Data set of sheets that contain bismuth with ionisation energy and electron affinity

Listed below are the ionisation energy and electron affinity of 18 sheets that contain bismuth, as calculated with HSE06@PBE in GPAW. All structures were first relaxed with PBE+D3(BJ), and these relaxed structures were used here.

```
crystal                       form  ionisation energy (eV)  electron affinity (eV)
Bi4Sb2Te9             single layer                   5.337                   4.069
Bi2S3        turned 180°, S over S                   6.641                   5.081
BiSbS3                    3 layers                   6.080                   5.010
BiBr3                     2 layers                   7.641                   4.007
InBiSe3               single layer                   5.964                   4.904
CdBiClO2                  2 layers                   7.931                   3.864
BiSbTe3                   2 layers                   4.871                   4.163
LaBiS2O               single layer                   5.407                   4.128
BiSb3Te5Se                2 layers                   4.795                   4.225
BiSbTeSe2                 3 layers                   5.406                   4.559
CaBiS2F               single layer                   5.141                   3.988
Bi2Se3                single layer                   6.259                   4.801
Bi2TeSe2      parallel, Se over Se                   5.949                   4.507
BiSbSe2I2                 2 layers                   6.467                   4.433
Bi2Sb2Te5Se           single layer                   5.287                   4.189
Bi4Te4SeS                 2 layers                   5.220                   4.401
BiAsN2F2                  2 layers                   6.688                   3.420
BiSbTe2Se                 2 layers                   4.993                   4.305
```

Knowing the ionisation energy of a crystal here says little about its electron affinity. At the top end of the electron affinity range stands Bi2S3 with 5.081 eV. The bottom end is BiAsN2F2 with 3.420 eV.